**Calculated mean nearest-neighbour distance, minimum direct gap, density and effective electron mass for crystals of three elements**

This page collects the calculated mean nearest-neighbour distance, minimum direct gap, density and effective electron mass of 17 crystals of three elements, obtained with r2SCAN in the unnamed plane-wave code.

```
crystal,structure,mean nearest-neighbour distance (Å),minimum direct gap (eV),density (g/cm³),electron mass (mₑ)
HfSiO4,P-6m2,1.6938,5.322,3.27,0.654
ZnSO4,F-43m,1.5389,5.271,2.27,0.522
LuTaO4,Cmc2_1,1.9893,4.346,8.94,1.643
BeTeO4,I-4,1.6553,3.769,3.75,0.662
TiC2O6,C222,1.4161,3.208,2.75,2.041
Ba3Lu2O6,I4/mmm,2.2637,2.884,7.20,1.134
HfSi7C8,Pm,1.8945,2.274,4.45,0.598
K2PtCl4,P4/mmm,2.5783,2.191,3.38,0.916
YGa3N4,Cm,1.9803,2.069,5.66,0.178
LiCuS,P6_3/mmc,2.4209,1.309,3.84,0.212
LiInTe2,P3m1,2.8218,1.241,5.22,0.363
FeTeSe,Pmn2_1,2.4275,1.069,7.72,1.424
NbAgS3,R3c,2.3561,0.893,4.77,0.716
BaW2Se6,C2/m,2.5459,0.682,6.29,0.481
In3AsP2,Imm2,2.5704,0.679,5.00,0.050
In5As3P2,Imm2,2.5913,0.395,5.22,0.031
LiInTe2,R3m,2.7350,0.369,4.73,0.112
```

HfSiO4 has the largest minimum direct gap in the table, 5.322 eV, and LiInTe2 (R3m) the smallest minimum direct gap, 0.369 eV. Where the mean nearest-neighbour distance is larger, the minimum direct gap is usually smaller. One exception is K2PtCl4 compared with NbAgS3: a larger mean nearest-neighbour distance (2.5783 Å against 2.3561 Å), but a larger minimum direct gap (2.191 eV against 0.893 eV). Compare LuTaO4 and YGa3N4: nearly equal mean nearest-neighbour distance (1.9893 Å, 1.9803 Å), clearly different minimum direct gap (4.346 eV, 2.069 eV). The minimum direct gap averages 4.133 eV among the 6 crystals that contain oxygen and 1.197 eV among the rest.